Below are the minimum direct gaps of 10 crystals of space group R-3. These were computed, not measured. We used GLLB-SC as run in GPAW. A prior relaxation with r2SCAN supplied the crystal structures. No calculation was needed for the mean atomic mass. The formula fixed it.

| crystal | mean atomic mass (u) | minimum direct gap (eV) |
|---|---|---|
| C | 12.01 | 5.870 |
| NaAsF6 | 26.49 | 9.709 |
| NaNbO3 | 32.78 | 6.762 |
| RbAsF6 | 34.30 | 9.514 |
| NaBiF6 | 43.24 | 6.285 |
| GaInO3 | 46.51 | 3.845 |
| KTaO3 | 53.61 | 7.318 |
| BaSnO3 | 60.81 | 5.737 |
| MgSnSe3 | 75.99 | 1.240 |
| MgHfSe3 | 87.94 | 2.850 |

Of all the crystals, NaAsF6 reached the largest minimum direct gap: 9.709 eV. MgSnSe3 had the smallest minimum direct gap: 1.240 eV. We saw a tendency in the table. Where the mean atomic mass was higher, the minimum direct gap was mostly smaller. RbAsF6 went against this. Its mean atomic mass was higher than that of C (34.30 u against 12.01 u). Yet its minimum direct gap was larger: 9.514 eV against 5.870 eV.